### Films that contain titanium and their density of states near the Fermi level and work function

The density of states near the Fermi level and work function given below for 9 films that contain titanium were obtained from PBEsol calculations performed with Quantum ESPRESSO 7.5. The atomic positions and cell parameters used were those obtained from a previous PBE relaxation.

| crystal | crystal structure | film | DOS within 0.2 eV of the Fermi level (states/eV per atom) | work function (eV) |
|---|---|---|---|---|
| TiCu(11-20) | WC type | 5.4 Å | 1.34 | 3.4 |
| Ti9Mo2(10-10) | – | 14 Å, Mo at the surface | 1.31 | 4.4 |
| Ti2AuPt(100) | – | 9 Å, Au at the surface | 1.25 | 4.7 |
| HfTi2Ni3(100) | – | 8 Å, Hf at the surface | 0.80 | 3.0 |
| TiSiGe(001) | C2/c | 4.4 Å | 0.76 | 4.0 |
| TiNbC2(10-10) | R-3m | 5.4 Å | 0.62 | 4.1 |
| TiPdSi2(010) | Pmn2_1 | 11.8 Å | 0.61 | 4.7 |
| Zr2TiN3(001) | I4/mmm | 6.8 Å | 0.41 | 2.2 |
| TiTaNbC3(110) | I4mm | 4.4 Å | 0.40 | 3.5 |

For the crystals considered here, knowing the density of states near the Fermi level gives little indication of the work function.